Below are 11 crystals of three elements. Their density and minimum optical phonon frequency come from calculations with LDA, run in the unnamed plane-wave code.

```
crystal   structure  density (g/cm³)  min. optical phonon at Γ (cm⁻¹)
LaAsO4     I4_1/amd             5.34                            77.98
KNbO3           R3m             4.81                           160.31
CdPbTe2        R-3m             8.20                            59.89
In3BN4         P3m1             6.68                          -279.35
Al3BN4        P-43m             3.40                           338.73
InAu3Se2       Pmmm            10.17                          -104.70
ZnCdTe2         R3m             6.02                            34.24
Sr4ICl7          Pm             4.05                            49.03
Cs2HgF4      I4/mmm             6.24                            44.90
La2I3F3        Amm2             5.41                           -51.89
LuTaO4        P-4m2            10.87                          -144.46
```

LuTaO4 has the highest density in the table, 10.87 g/cm³. At the other end, Al3BN4 has the lowest density, 3.40 g/cm³. On the whole, a higher density goes with a lower minimum optical phonon frequency in this table. A few crystals may not follow this. Not every pair fits. Compare CdPbTe2 (density 8.20 g/cm³, minimum optical phonon frequency 59.89 cm⁻¹) with La2I3F3 (density 5.41 g/cm³, minimum optical phonon frequency -51.89 cm⁻¹). The density is higher for CdPbTe2, and yet the minimum optical phonon frequency is higher. In this table, a negative phonon frequency stands for an imaginary one. An imaginary frequency means the structure is not stable in this form.